For each of 11 crystals of space group F-43m that contain selenium, the table gives the lattice parameter a, transverse speed of sound and shear modulus as calculated with MACE-MPA-0 in MACE. It should be borne in mind that calculations such as these do not establish whether the crystals can be made. Several exist only on paper.

| crystal | a (Å) | transverse speed of sound (km/s) | shear modulus (GPa) |
|---|---|---|---|
| CaMn4ZnSe8 | 10.989 | 1.4 | 9.9 |
| Ta4InTe4Se4 | 11.172 | 1.5 | 16.9 |
| Ta4FeTe4Se4 | 10.904 | 1.8 | 28.1 |
| Ta4AlTe4Se4 | 11.022 | 1.9 | 28.1 |
| MgCr4CdSe8 | 10.839 | 2.0 | 21.4 |
| Al4FeHgSe8 | 10.814 | 2.1 | 22.1 |
| GaNi4CuSe8 | 10.246 | 2.1 | 26.9 |
| InMo4Se8 | 10.431 | 2.2 | 32.1 |
| AlMo4Se8 | 10.270 | 2.4 | 36.4 |
| FeMo4Se8 | 10.228 | 2.4 | 38.8 |
| Zn8SeS6O | 10.761 | 2.7 | 30.4 |

Of the crystals listed, Zn8SeS6O has the highest transverse speed of sound (2.7 km/s) and CaMn4ZnSe8 the lowest transverse speed of sound (1.4 km/s). Where the lattice parameter a is larger, the transverse speed of sound is generally lower. Compare Zn8SeS6O with GaNi4CuSe8: the lattice parameter a is 10.761 Å for Zn8SeS6O and 10.246 Å for GaNi4CuSe8, so larger for Zn8SeS6O, whereas the transverse speed of sound of Zn8SeS6O, 2.7 km/s, is higher than that of GaNi4CuSe8, 2.1 km/s. The mean transverse speed of sound is 1.7 km/s for the 3 crystals that contain tellurium and 2.2 km/s for the remainder.